**Calculated elastic constant C13 and density of states near the Fermi level of crystals that contain oxygen**

This table gives calculated values of the elastic constant C13 and density of states near the Fermi level for 12 crystals that contain oxygen. The calculations used PBEsol as implemented in VASP 6.6.1.

| crystal | C13 (GPa) | DOS within 0.2 eV of the Fermi level (states/eV per atom) |
|---|---|---|
| RuO2 (rutile) | 217.29 | 0.6 |
| VO2 (P4_2/mnm) | 164.77 | 0.5 |
| LiOsO3 (R3c) | 143.64 | 0.5 |
| CdCoO2 (P4/mmm) | 129.61 | 1.1 |
| InAuO2 (R-3m) | 114.56 | 0.2 |
| Ba2TaVO6 (P4/mmm) | 86.99 | 0.3 |
| GaAgO2 (R-3m) | 84.01 | 0.1 |
| InHgO (P4/mmm) | 65.13 | 0.4 |
| InCu3O2 (R-3m) | 52.30 | 0.1 |
| BaTaPO2 (P4/mmm) | 44.11 | 0.2 |
| BaTaAsO2 (P4/mmm) | 38.76 | 0.2 |
| Rb2Sn2O5 (P4/mmm) | 37.29 | 0.1 |

Of the crystals in the table, RuO2 has the highest elastic constant C13 at 217.29 GPa, and Rb2Sn2O5 has the lowest, at 37.29 GPa. Crystals with a higher elastic constant C13 tend to have a higher density of states near the Fermi level as well. InAuO2 and InHgO go against this tendency. The elastic constant C13 of InAuO2 is higher (114.56 GPa against 65.13 GPa), while its density of states near the Fermi level is lower: 0.2 states/eV per atom against 0.4 states/eV per atom. A mean elastic constant C13 of 56.62 GPa is found for the 3 crystals that contain barium, against 112.07 GPa for all other entries.